Computed values for films with (11-20) faces: ionisation energy, electron affinity, mean nearest-neighbour distance and band gap

This table collects the calculated ionisation energy, electron affinity, mean nearest-neighbour distance and band gap of 10 films with (11-20) faces. All values come from PBEsol calculations carried out in Quantum ESPRESSO 7.5.

```
crystal           crystal structure    film  ionisation energy (eV)  electron affinity (eV)  mean nearest-neighbour distance (Å)  band gap (eV)
NaScO2(11-20)                  R-3m   7.9 Å                   4.455                    1.52                                 2.11          2.939
LaGaO3(11-20)                  R-3c   5.5 Å                   5.963                    2.99                                 2.00          2.975
CaAlInO4(11-20)                 R3m   8.5 Å                   4.964                    3.00                                 1.97          1.967
AlAgO2(11-20)              P6_3/mmc   7.2 Å                   5.234                    3.74                                 1.89          1.493
MgTiBi2O6(11-20)                R-3  11.3 Å                   5.724                    3.76                                 2.01          1.969
B4PN3(11-20)                   P3m1   6.7 Å                   4.752                    3.86                                 1.56          0.889
ZnHg4Se5(11-20)                 R3m   6.4 Å                   5.354                    4.53                                 2.54          0.825
Cd2AsBr(11-20)                 P3m1   6.2 Å                   5.092                    4.72                                 2.67          0.367
AlGaO3(11-20)                   R3c   7.3 Å                   7.071                    4.79                                 1.85          2.285
CdGeN2(11-20)                  P3m1   6.6 Å                   5.220                    4.99                                 1.90          0.230
```

At 2.975 eV, the band gap of LaGaO3(11-20) is the largest in the table. The band gap of CdGeN2(11-20), at 0.230 eV, is the smallest. Crystals with a larger band gap tend to have a smaller electron affinity.

The tendency does not hold for AlGaO3(11-20) and AlAgO2(11-20). Here the crystal with the larger band gap, AlGaO3(11-20) (2.285 eV against 1.493 eV), has the larger electron affinity (4.79 eV against 3.74 eV). Although their band gaps are almost equal, at 2.939 eV and 2.975 eV, NaScO2(11-20) and LaGaO3(11-20) differ clearly in electron affinity: 1.52 eV against 2.99 eV. For the 6 crystals that contain oxygen, the band gap averages 2.271 eV. The remaining entries average 0.578 eV.